The following table holds calculated values of the minimum direct gap and ionisation energy for 10 films with (11-20) faces. The calculations were done with r2SCAN+D3(BJ) in VASP. The calculations were done on structures that had previously been relaxed with r2SCAN.

| crystal | crystal structure | film | minimum direct gap (eV) | ionisation energy (eV) |
|---|---|---|---|---|
| Li2HCl(11-20) | R-3m | 15.0 Å | 4.4 | 5.737 |
| BaSrO2(11-20) | P-6m2 | 9.1 Å | 1.3 | 2.180 |
| CsSbF6(11-20) | R-3 | 11.3 Å | 6.3 | 9.980 |
| Ca2PI(11-20) | R-3m | 17.2 Å | 1.7 | 3.950 |
| Zn2TeSe(11-20) | P3m1 | 4.2 Å | 3.2 | 6.040 |
| Ga2InSbAs2(11-20) | P3m1 | 8.5 Å | 1.2 | 4.991 |
| MgGeN2(11-20) | R3m | 9.6 Å | 1.1 | 5.047 |
| MgHgSe2(11-20) | R3m | 8.6 Å | 1.8 | 6.079 |
| InAs(11-20) | wurtzite | 10.7 Å | 1.1 | 5.247 |
| ZnCdHgTe3(11-20) | P3m1 | 9.0 Å | 1.5 | 5.399 |

The ionisation energy and the minimum direct gap broadly rise together: the crystals with a higher ionisation energy mostly have a larger minimum direct gap. This does not hold for InAs(11-20) and Ca2PI(11-20). The ionisation energy of InAs(11-20) is higher (5.247 eV against 3.950 eV), but its minimum direct gap is smaller, at 1.1 eV against 1.7 eV. Likewise, MgGeN2(11-20) does not follow the tendency when set beside BaSrO2(11-20). At 5.047 eV, its ionisation energy is higher than the 2.180 eV of BaSrO2(11-20), while its minimum direct gap (1.1 eV) is smaller than that of BaSrO2(11-20) (1.3 eV).